Crystals that contain tungsten: calculated mean nearest-neighbour distance and formation energy

The table below lists the calculated mean nearest-neighbour distance and formation energy of 13 crystals that contain tungsten. All values were obtained with LDA in SIESTA 5.4.2.

```
crystal,structure,mean nearest-neighbour distance (Å),formation energy (eV/atom)
AlW,Cmmm,2.667,-0.0079
TaW,Fd-3m,2.757,-0.0912
FeCoNiW,Cmme,2.472,-0.0942
WMoS6,P4/mmm,2.304,-0.2155
WMo3Te7S,Pm,2.670,-0.2364
TaWTe2S2,Pm,2.523,-0.6784
TaW2CN2,Cm,2.166,-1.0023
VW3S8,Imm2,2.367,-1.2092
WPbO4,Pnna,1.917,-2.3286
WO2,P4_2/mnm,1.956,-2.3420
W3MoO12,Cm,1.796,-2.4711
WO3,P6/mmm,1.894,-2.5128
HfWO4,Cmmm,2.008,-2.9666
```

In general, the formation energy is higher where the mean nearest-neighbour distance is larger, although the trend is not strict. Compare WMo3Te7S with FeCoNiW. The mean nearest-neighbour distance is larger for WMo3Te7S (2.670 Å against 2.472 Å), but the formation energy of WMo3Te7S is lower (−0.2364 eV/atom against −0.0942 eV/atom).